**Crystals that contain molybdenum: calculated formation energy, density of states near the Fermi level and density**

This entry collects formation energy, density of states near the Fermi level and density for 9 crystals that contain molybdenum. The values come from BEEF-vdW calculations carried out in VASP.

```
crystal           formation energy (eV/atom)  DOS within 0.2 eV of the Fermi level (states/eV per atom)  density (g/cm³)
PtIrMo6 (Pm-3)                        −0.074                                                      1.298             12.7
CuPtMo2 (Pmm2)                        −0.030                                                      0.627             12.6
NbPt2Mo5 (P-4m2)                      −0.136                                                      1.178             12.4
PtRhMo6 (Pm-3)                        −0.030                                                      1.265             11.6
AgPtMo6 (Pm-3)                         0.172                                                      0.960             11.4
NbMoSi (P-62m)                        −0.555                                                      0.401              7.7
AlCuMo (Imma)                         −0.156                                                      0.486              7.4
MoP2 (C2/m)                           −0.463                                                      0.246              5.9
TiMoSi4 (F222)                        −0.484                                                      0.359              5.1
```

- In terms of density of states near the Fermi level, PtIrMo6 comes top with 1.298 states/eV per atom and MoP2 bottom with 0.246 states/eV per atom.
- The density of states near the Fermi level and the density tend to go up and down together across the table.
- Compare CuPtMo2 and PtRhMo6: the density is higher for CuPtMo2 (12.6 g/cm³ as opposed to 11.6 g/cm³), yet the density of states near the Fermi level of CuPtMo2 is lower, at 0.627 states/eV per atom against 1.265 states/eV per atom.
- Although the density is nearly equal for PtIrMo6 and CuPtMo2 (12.7 g/cm³ against 12.6 g/cm³), their density of states near the Fermi level differs markedly: 1.298 states/eV per atom against 0.627 states/eV per atom.
- Among the 5 crystals that contain platinum, the density of states near the Fermi level averages 1.066 states/eV per atom. Among the remaining crystals it averages 0.373 states/eV per atom.